For 17 crystals that contain tin, OFR2 calculations in VASP yield the density and mean nearest-neighbour distance shown in the table. The mean atomic mass column reflects the formula of each crystal, not a computed value.

```
crystal                density (g/cm³)  mean atomic mass (u)  mean nearest-neighbour distance (Å)
AuSn (NiAs type)                  11.6                 157.8                                 2.82
InAuSn (half-Heusler)             10.0                 143.5                                 2.86
MnAu2Sn (Heusler)                 13.0                 141.9                                 2.87
Ag2HgSnTe4 (Fmm2)                  6.6                 130.7                                 2.76
AuPdSn4 (P4/mmm)                   9.2                 129.7                                 2.82
NiAuSn2 (P-3m1)                   10.6                 123.3                                 2.62
Nb3Sn (Pm-3n)                      9.0                  99.4                                 2.71
MnAg2Sn (Heusler)                  9.0                  97.3                                 2.85
TiPd2Sn (Heusler)                  9.7                  94.9                                 2.77
ScPd2Sn (Heusler)                  9.1                  94.1                                 2.82
NiSn (NiAs type)                   8.8                  88.7                                 2.55
Nb6AlSn (Pm-3)                     8.2                  87.9                                 2.62
SiSn (Pmma)                        4.6                  73.4                                 2.51
Fe3Sn (Cu3Au type)                 8.9                  71.6                                 2.66
Zn3SnO (Pm-3m)                     7.1                  66.2                                 2.31
MnNi6Sn (Fm-3m)                    9.3                  65.7                                 2.55
Ti3Sn (Pm-3n)                      6.2                  65.6                                 2.68
```

The mean nearest-neighbour distance ranges from 2.31 Å for Zn3SnO up to 2.87 Å for MnAu2Sn. In general, where the mean nearest-neighbour distance is larger, the mean atomic mass is higher too. The trend fails for Ti3Sn against NiSn: Ti3Sn leads in mean nearest-neighbour distance (2.68 Å against 2.55 Å), but its mean atomic mass is lower (65.6 u against 88.7 u). The tendency also fails for MnAg2Sn relative to Ag2HgSnTe4. The mean nearest-neighbour distance of MnAg2Sn is larger, at 2.85 Å against 2.76 Å, but its mean atomic mass is lower, at 97.3 u against 130.7 u. Similar mean nearest-neighbour distances, 2.87 Å for MnAu2Sn and 2.85 Å for MnAg2Sn, go with distinct mean atomic masses, 141.9 u and 97.3 u.